Using CP2K, the density and mean nearest-neighbour distance of the 14 crystals of three elements collected in this table were computed with PBE.

```
crystal,structure,density (g/cm³),mean nearest-neighbour distance (Å)
Na4Tl3Cd,P-4m2,6.2,3.260
Pt4Bi5P3,R3,11.8,2.578
MnCdSe2,I-42d,4.9,2.573
CsHgF3,cubic perovskite,6.3,2.540
ScPbO3,cubic perovskite,7.0,2.246
HfW5N6,P-6m2,15.7,2.166
Ti2MoN3,Immm,6.6,2.113
Lu2Pb2O7,C2/m,7.7,2.096
ScGaN2,P-4m2,4.5,2.032
AlGaO3,R-3c,5.0,1.867
HfSiO4,I-4m2,6.6,1.839
LuVO4,I4_1/a,6.9,1.836
HfSi2N4,I-42d,6.5,1.793
InBO3,R-3c,5.2,1.555
```

At the upper end of the range of density lies HfW5N6 with 15.7 g/cm³, and at the lower end ScGaN2 with 4.5 g/cm³. Within this set, the mean nearest-neighbour distance does not follow the density in any obvious way. Splitting the table into the 3 crystals that contain hafnium and the rest gives mean values of density of 9.6 g/cm³ and 6.6 g/cm³, respectively. The densities given here are likely slightly too low, since PBE usually gives volumes slightly larger than measured.